The table below gives the maximum shift of a host atom and outward shift of the neighbours of 12 point defects in crystals that contain germanium, which I calculated with GFN1-xTB in tblite.

| crystal | crystal structure | defect | max. shift of a host atom (Å) | mean outward shift of neighbours (Å) |
|---|---|---|---|---|
| SiGe2Sn | Cm | Ge-on-Si antisite (site 1 of 3), cell of 24 atoms | 0.04 | 0.031 |
| Si3Ge5 | Cm | Si-on-Ge antisite (site 7 of 10), cell of 32 atoms | 0.05 | −0.040 |
| Si3Ge | P3m1 | Ge-on-Si antisite (next to 1 Ge and 3 Si), −1.5% biaxial strain in the (0001) plane, cell of 36 atoms | 0.08 | 0.047 |
| Ge | I4_1/amd | Ge vacancy, +1% biaxial strain in the (001) plane, cell of 31 atoms | 0.12 | −0.115 |
| SiGe3Sn2 | P3m1 | Sn-on-Si antisite (next to 4 Sn), cell of 36 atoms | 0.22 | 0.189 |
| Si3GeSn2 | Cm | Sn-on-Si antisite (site 4 of 6), cell of 24 atoms | 0.29 | 0.180 |
| Ge3C | P-4m2 | Ge vacancy (next to 4 Ge), cell of 31 atoms | 0.36 | −0.227 |
| GeC | P6_3mc | C-on-Ge antisite (site 1 of 3), cell of 36 atoms | 0.37 | −0.369 |
| Si4Ge3Sn | P3m1 | Si vacancy (next to 1 Ge and 3 Sn), cell of 31 atoms | 0.59 | −0.480 |
| GeSn | zinc blende | Ge vacancy, cell of 31 atoms | 0.72 | −0.716 |
| SiGe5Sn2 | R3m | Ge vacancy (site 1 of 5), cell of 31 atoms | 1.54 | −0.492 |
| Ge5Sn3 | P3m1 | Sn vacancy (next to 3 Ge and 1 Sn), cell of 31 atoms | 1.71 | −0.677 |

- Where the outward shift of the neighbours is larger, the maximum shift of a host atom tends to be smaller.
- The tendency does not hold for the Sn-on-Si antisite in SiGe3Sn2 and the Ge-on-Si antisite in SiGe2Sn. Although the Sn-on-Si antisite in SiGe3Sn2 has the larger outward shift of the neighbours, 0.189 Å compared with 0.031 Å, its maximum shift of a host atom of 0.22 Å is larger than the 0.04 Å of the Ge-on-Si antisite in SiGe2Sn.
- There is a further exception in my results. For the Sn-on-Si antisite in Si3GeSn2 I obtain an outward shift of the neighbours of 0.180 Å and a maximum shift of a host atom of 0.29 Å, whereas for the Si-on-Ge antisite in Si3Ge5 the values are −0.040 Å and 0.05 Å. So the Sn-on-Si antisite in Si3GeSn2 has the larger outward shift of the neighbours, yet its maximum shift of a host atom is larger than that of the Si-on-Ge antisite in Si3Ge5.
- I find the largest value of maximum shift of a host atom for the Sn vacancy in Ge5Sn3, 1.71 Å, and the smallest for the Ge-on-Si antisite in SiGe2Sn, 0.04 Å.
- Taking only the 7 crystals that contain tin, the mean maximum shift of a host atom is 0.73 Å, compared with 0.20 Å for all other entries.